**Computed distance to the site's neighbours, substitution energy and change in volume per atom for a set of point defects in crystals that contain calcium**

The distance to the site's neighbours, substitution energy and change in volume per atom given below for 9 point defects in crystals that contain calcium were obtained from MACE-MPA-0 calculations performed with MACE.

| crystal | crystal structure | defect | mean distance to neighbours (Å) | substitution energy (eV) | change in volume (%) |
|---|---|---|---|---|---|
| CaCdBiF | P4/nmm | Se-doped, cell of 32 atoms | 3.0344 | -1.57 | 0.4 |
| Ca4GeN4 | P2_1/c | Al-doped, cell of 36 atoms | 1.9394 | -1.23 | 0.1 |
| Ca2Si | Pnma | Na-doped, cell of 24 atoms | 3.0459 | 0.89 | -0.3 |
| BaSrCa2Sn2 | Pmn2_1 | K-doped, cell of 24 atoms | 3.4164 | 1.20 | 1.8 |
| CaAl2Si2 | P-3m1 | Pb-doped, cell of 30 atoms | 2.7164 | 1.63 | 2.6 |
| Ca4Te3Se | Pm-3m | Sb-doped, cell of 32 atoms | 3.1796 | 2.30 | 1.8 |
| CaH2 | Pnma | Cu-doped, cell of 24 atoms | 2.2771 | 2.87 | -0.9 |
| Ca2Br3Cl | Pm | Cu-doped, cell of 24 atoms | 2.7234 | 5.65 | -1.3 |
| Ca2Ta2O7 | Fd-3m | Se-doped, cell of 44 atoms | 2.4565 | 6.28 | 3.6 |

For the crystals considered here, knowing the distance to the site's neighbours gives little indication of the change in volume per atom. A similar distance to the site's neighbours does not imply a similar change in volume per atom: Pb-doped CaAl2Si2 and Cu-doped Ca2Br3Cl have a distance to the site's neighbours of 2.7164 Å and 2.7234 Å respectively, whereas their changes in volume per atom are 2.6 % and -1.3 %. Only neutral defects were treated, with the pure elements taken as the source and sink of exchanged atoms.